# Crystals of space group P-6m2: volume per atom and density of states near the Fermi level

8 crystals of space group P-6m2 were calculated with PBEsol in VASP 6.6.1. The table gives their volume per atom and density of states near the Fermi level.

```
crystal,volume per atom (Å³),DOS within 0.2 eV of the Fermi level (states/eV per atom)
Al2CdSiO6,11.242,0.06
Sc2CrN2O2,10.895,0.16
Nb5CN4,10.754,0.30
ZrVC2,12.748,0.35
ScNbInC,16.395,0.39
TiMoC2,11.693,0.40
Zr4HgGeC2,16.854,0.48
In3Ni4Au,16.295,1.07
```

The density of states near the Fermi level is highest for In3Ni4Au at 1.07 states/eV per atom and lowest for Al2CdSiO6 at 0.06 states/eV per atom. A larger volume per atom tends to go with a higher density of states near the Fermi level in this set. The trend breaks for Al2CdSiO6 and Nb5CN4. Although the volume per atom of Al2CdSiO6 is larger, at 11.242 Å³ against 10.754 Å³, its density of states near the Fermi level of 0.06 states/eV per atom is lower than the 0.30 states/eV per atom of Nb5CN4.